Computed values for crystals of space group C2 that contain carbon: lattice parameter c and formation energy

Below are the lattice parameter c and formation energy of 7 crystals of space group C2 that contain carbon. None of these numbers comes from experiment. They were all calculated in SIESTA 5.4.2 at the PBEsol level. Keep in mind that not every crystal here has been made. Some exist only on paper, and the calculations cannot tell which.

| crystal | c (Å) | formation energy (eV/atom) |
|---|---|---|
| GeSnPb6C4 | 5.7709 | 1.23 |
| Sn3Pb2C5 | 8.1753 | 1.09 |
| Ge3Pb2C5 | 7.6545 | 0.91 |
| Si3Pb2C5 | 7.4091 | 0.52 |
| Hf2Nb4B3C2 | 5.6005 | -0.68 |
| Hf2Nb4C5 | 5.5322 | -0.85 |
| TaNb7C4N4 | 5.7062 | -0.94 |

There is a trend here. As the lattice parameter c goes up, the formation energy tends to go up too. Expect some exceptions. The trend does not hold for every pair. Compare Ge3Pb2C5 with GeSnPb6C4. The lattice parameter c of Ge3Pb2C5 is 7.6545 Å, that of GeSnPb6C4 is 5.7709 Å. But the formation energy of Ge3Pb2C5 is lower, at 0.91 eV/atom against 1.23 eV/atom. Look at the 4 crystals that contain lead. On average their lattice parameter c is 7.2524 Å. For all the others it is 5.6130 Å.